# Comparing crystals that contain oxygen by minimum direct gaps

For 12 crystals that contain oxygen, the table gives the minimum direct gaps as calculated with TPSS. The calculations were run in VASP. The calculations start from structures that were relaxed earlier with LDA. Unlike the other columns, the mean atomic mass needs no calculation, since it is fixed by the formula alone.

| crystal | structure | minimum direct gap (eV) | mean atomic mass (u) |
|---|---|---|---|
| Ta3NbO10 | Pm | 2.988 | 56.84 |
| Sr2LuNbO6 | Amm2 | 1.871 | 53.91 |
| MgZnO2 | R-3m | 3.261 | 30.42 |
| Mg3ZnO4 | P4/mmm | 3.976 | 25.29 |
| YAl3O6 | R3 | 5.377 | 26.58 |
| BaSrTi2O6 | Fm-3m | 1.955 | 41.67 |
| Mg3ZnO4 | R-3m | 3.693 | 25.29 |
| Ta3VO10 | Pm | 2.237 | 53.84 |
| Ba2ScTaO6 | Fm-3m | 3.292 | 59.66 |
| TaGaO4 | C2 | 3.663 | 52.44 |
| ZnAlInO4 | R3m | 2.011 | 38.74 |
| ZrHf3O8 | P2/m | 4.019 | 62.89 |

In this table, the mean atomic mass and the minimum direct gap show no clear relation to each other. The minimum direct gap ranges from 1.871 eV for Sr2LuNbO6 to 5.377 eV for YAl3O6.